## Point defects in crystals that contain rhodium and their calculated substitution energy and change in volume per atom

Collected here are the substitution energy and change in volume per atom of 9 point defects in crystals that contain rhodium. None of the values is taken from experiment, since each was obtained in a SevenNet-l3i5 calculation with SevenNet.

\begin{tabular}{lrrrr}
\hline
crystal & crystal structure & defect & substitution energy (eV) & change in volume (\%) \\
\hline
Ti2Rh & I4/mmm & V-doped, cell of 27 atoms & 0.543 & -0.72 \\
BaRh2 & cubic Laves & Rb-doped, cell of 24 atoms & 1.911 & 0.04 \\
Al4CuRh & I422 & Mn-doped, cell of 24 atoms & 0.204 & 0.15 \\
Pt2Rh & CdI2 type & Au-doped, +1.5\% biaxial strain in the (0001) plane, cell of 27 atoms & 0.276 & 0.21 \\
VRh & P4/mmm & W-doped, cell of 32 atoms & 0.338 & 0.56 \\
ThRh2Si2 & I4/mmm & Ga-doped, cell of 25 atoms & 0.518 & 0.80 \\
RhO2 & P4\_2/mnm & F-doped, cell of 24 atoms & -1.393 & 1.01 \\
LaRh3B & Pm-3m & P-doped, cell of 40 atoms & -0.818 & 1.64 \\
Li4RhH4 & I4/m & O-doped, cell of 36 atoms & -2.632 & 1.84 \\
\hline
\end{tabular}

Of all the crystals listed, Rb-doped BaRh2 shows the highest substitution energy (1.911 eV) and O-doped Li4RhH4 the lowest (−2.632 eV). The substitution energy and the change in volume per atom broadly move in opposite directions, so that crystals whose substitution energy is higher usually have a smaller change in volume per atom. Not all crystals follow the trend, as Ga-doped ThRh2Si2 and Mn-doped Al4CuRh show. The substitution energy is higher for Ga-doped ThRh2Si2 (0.518 eV versus 0.204 eV), but the change in volume per atom of Ga-doped ThRh2Si2, 0.80 %, is larger than that of Mn-doped Al4CuRh, 0.15 %. The defect energies are for neutral defects, with atoms exchanged against the pure elements.